**Calculated minimum direct gap and electron affinity for films that contain selenium**

The values in this table are minimum direct gap and electron affinity for 8 films that contain selenium, calculated in the unnamed code at the r2SCAN+rVV10 level. For the structures themselves, a relaxation with r2SCAN was done first, and these calculations start from it.

```
crystal,crystal structure,film,minimum direct gap (eV),electron affinity (eV)
MgZnSe2(10-10),R-3m,5.5 Å,1.42,3.957
CdHg2Te2Se(11-20),P3m1,9.2 Å,1.14,4.237
Zn2CdHg3Se3S3(10-10),P31m,6.2 Å,2.04,4.160
GaInAg2Se4(100),I-4,15.0 Å,0.80,5.247
Cu2GeSe3(010),Cc,17.9 Å,0.25,4.677
FeAsSe(100),P2_1/c,10.7 Å,0.36,4.847
BeAg2SnSe4(100),I-4,8.8 Å,1.18,3.943
Cd2Hg3Te3Se2(010),Cm,9.2 Å,1.16,4.300
```

The minimum direct gap and the electron affinity broadly run in opposite directions here. A larger minimum direct gap usually means a smaller electron affinity, though not in every case. Zn2CdHg3Se3S3(10-10) and BeAg2SnSe4(100) are a case where the trend breaks. Although Zn2CdHg3Se3S3(10-10) has the larger minimum direct gap, at 2.04 eV versus 1.18 eV, its electron affinity is larger, at 4.160 eV versus 3.943 eV. Likewise, GaInAg2Se4(100) has a larger minimum direct gap than Cu2GeSe3(010) (0.80 eV and 0.25 eV), while the electron affinity of GaInAg2Se4(100), 5.247 eV, is larger than the 4.677 eV found for Cu2GeSe3(010).